The table below lists the elastic constant C12, minimum optical phonon frequency, shear modulus and elastic constant C11 of 11 crystals of space group R3m that contain sulfur. All values were calculated with SevenNet-l3i5+D3(BJ) using SevenNet.

```json
[
  {"crystal": "Al2CS", "C12 (GPa)": 103, "min. optical phonon at Γ (cm⁻¹)": 135, "shear modulus (GPa)": 52.8, "C11 (GPa)": 237.7},
  {"crystal": "Ga2CS", "C12 (GPa)": 90, "min. optical phonon at Γ (cm⁻¹)": 102, "shear modulus (GPa)": 47.1, "C11 (GPa)": 211.0},
  {"crystal": "In2CS", "C12 (GPa)": 59, "min. optical phonon at Γ (cm⁻¹)": 73, "shear modulus (GPa)": 31.2, "C11 (GPa)": 142.3},
  {"crystal": "BaSrSO", "C12 (GPa)": 42, "min. optical phonon at Γ (cm⁻¹)": 83, "shear modulus (GPa)": 30.8, "C11 (GPa)": 89.9},
  {"crystal": "Zn4CdS5", "C12 (GPa)": 54, "min. optical phonon at Γ (cm⁻¹)": 36, "shear modulus (GPa)": 24.5, "C11 (GPa)": 111.3},
  {"crystal": "MgZn3HgS5", "C12 (GPa)": 55, "min. optical phonon at Γ (cm⁻¹)": 29, "shear modulus (GPa)": 21.1, "C11 (GPa)": 95.9},
  {"crystal": "BiSb3S6", "C12 (GPa)": 37, "min. optical phonon at Γ (cm⁻¹)": 28, "shear modulus (GPa)": 21.1, "C11 (GPa)": 86.5},
  {"crystal": "Zn4Cd3Se3S4", "C12 (GPa)": 49, "min. optical phonon at Γ (cm⁻¹)": 17, "shear modulus (GPa)": 15.7, "C11 (GPa)": 86.9},
  {"crystal": "ZnHgSeS", "C12 (GPa)": 43, "min. optical phonon at Γ (cm⁻¹)": 33, "shear modulus (GPa)": 13.9, "C11 (GPa)": 74.0},
  {"crystal": "Cd3Hg4Se3S4", "C12 (GPa)": 45, "min. optical phonon at Γ (cm⁻¹)": 13, "shear modulus (GPa)": 12.1, "C11 (GPa)": 73.5},
  {"crystal": "Al2SeS", "C12 (GPa)": 33, "min. optical phonon at Γ (cm⁻¹)": 59, "shear modulus (GPa)": 11.1, "C11 (GPa)": 97.8}
]
```

Crystals with a higher minimum optical phonon frequency tend to have a higher elastic constant C11 as well. BaSrSO and Zn4CdS5 are one example that goes against this tendency. BaSrSO has the higher minimum optical phonon frequency (83 cm⁻¹ against 36 cm⁻¹), but its elastic constant C11 is lower: 89.9 GPa against 111.3 GPa.

A further exception is ZnHgSeS compared with Zn4Cd3Se3S4: its minimum optical phonon frequency is higher (33 cm⁻¹ against 17 cm⁻¹), yet its elastic constant C11 is lower (74.0 GPa against 86.9 GPa). The series Al2CS 135 cm⁻¹, Ga2CS 102 cm⁻¹, In2CS 73 cm⁻¹ differs in a single element, taken further down the same group each time. Along it the minimum optical phonon frequency drops at every step. Among the crystals, 3 contain carbon. Their mean minimum optical phonon frequency is 103 cm⁻¹, against 37 cm⁻¹ for the other crystals. The minimum optical phonon frequency of Al2CS, 135 cm⁻¹, is the highest in the table, while that of Cd3Hg4Se3S4, 13 cm⁻¹, is the lowest.